Each of the 10 crystals that contain zinc in the table was calculated with HSE06 using the unnamed plane-wave code, and the columns give their bulk modulus, effective electron mass and shear modulus.

\begin{tabular}{lrrrr}
\hline
crystal & structure & bulk modulus (GPa) & electron mass (mₑ) & shear modulus (GPa) \\
\hline
ZnSe & R3m & 62 & 0.13 & 28.76 \\
ZnTe & R3m & 47 & 0.12 & 23.96 \\
Zn3Si2GeP6 & C2 & 90 & 0.22 & 56.02 \\
Zn3SiGe2P6 & C2 & 87 & 0.20 & 54.85 \\
NaZn2AlTe4 & I-42m & 38 & 0.16 & 13.89 \\
ZnWN2 & P6\_3/mmc & 297 & 0.44 & 135.92 \\
Zn2AlAuTe4 & I-42m & 51 & 0.11 & 23.12 \\
MgZnS2 & P3m1 & 66 & 0.22 & 25.53 \\
ZnS & wurtzite & 75 & 0.20 & 34.07 \\
Zn2AlAgTe4 & I-42m & 47 & 0.13 & 21.06 \\
\hline
\end{tabular}

The largest effective electron mass in the table belongs to ZnWN2 (0.44 mₑ), the smallest to Zn2AlAuTe4 (0.11 mₑ). On the whole, the bulk modulus is higher where the effective electron mass is larger. An exception is found in NaZn2AlTe4 and Zn2AlAuTe4, where the crystal with the larger effective electron mass, NaZn2AlTe4 (0.16 mₑ against 0.11 mₑ), has the lower bulk modulus, 38 GPa against 51 GPa. If we separate the 4 crystals that contain tellurium from the others, their mean effective electron mass is 0.13 mₑ against 0.24 mₑ.